**Calculated longitudinal speed of sound and bulk modulus of crystals that contain chromium**

Calculated with PET-OMat-S in UPET, the longitudinal speed of sound and bulk modulus of 14 crystals that contain chromium are collected in the table below.

```json
[
  {"crystal": "Zn2CrAl3S8 (R-3m)", "longitudinal speed of sound (km/s)": 6.470, "bulk modulus (GPa)": 86},
  {"crystal": "BaCrO3 (cubic perovskite)", "longitudinal speed of sound (km/s)": 5.996, "bulk modulus (GPa)": 139},
  {"crystal": "CrCoGe2 (P2_1)", "longitudinal speed of sound (km/s)": 5.436, "bulk modulus (GPa)": 140},
  {"crystal": "Cr5Ni (Cmmm)", "longitudinal speed of sound (km/s)": 5.998, "bulk modulus (GPa)": 164},
  {"crystal": "CrN (I4/mmm)", "longitudinal speed of sound (km/s)": 7.784, "bulk modulus (GPa)": 197},
  {"crystal": "TiCrCN (Cm)", "longitudinal speed of sound (km/s)": 7.981, "bulk modulus (GPa)": 219},
  {"crystal": "NbCr3C4 (Pmmm)", "longitudinal speed of sound (km/s)": 7.867, "bulk modulus (GPa)": 227},
  {"crystal": "CrNiB8 (C2/m)", "longitudinal speed of sound (km/s)": 10.139, "bulk modulus (GPa)": 240},
  {"crystal": "Ti2CrWC4 (R-3m)", "longitudinal speed of sound (km/s)": 7.636, "bulk modulus (GPa)": 256},
  {"crystal": "TiNb2CrN4 (P2/m)", "longitudinal speed of sound (km/s)": 7.465, "bulk modulus (GPa)": 259},
  {"crystal": "CrW3 (Fm-3m)", "longitudinal speed of sound (km/s)": 5.130, "bulk modulus (GPa)": 271},
  {"crystal": "HfCrW2N2 (P4mm)", "longitudinal speed of sound (km/s)": 5.777, "bulk modulus (GPa)": 289},
  {"crystal": "CrMo2N3 (Cmc2_1)", "longitudinal speed of sound (km/s)": 7.973, "bulk modulus (GPa)": 291},
  {"crystal": "Cr2WMoN4 (Fmm2)", "longitudinal speed of sound (km/s)": 7.299, "bulk modulus (GPa)": 334}
]
```

Across this set, the longitudinal speed of sound does not follow the bulk modulus in any clear way. The highest longitudinal speed of sound in the table belongs to CrNiB8 (10.139 km/s), the lowest to CrW3 (5.130 km/s). Although the bulk modulus of HfCrW2N2 (289 GPa) is close to that of CrMo2N3 (291 GPa), the longitudinal speeds of sound are clearly apart, 5.777 km/s and 7.973 km/s.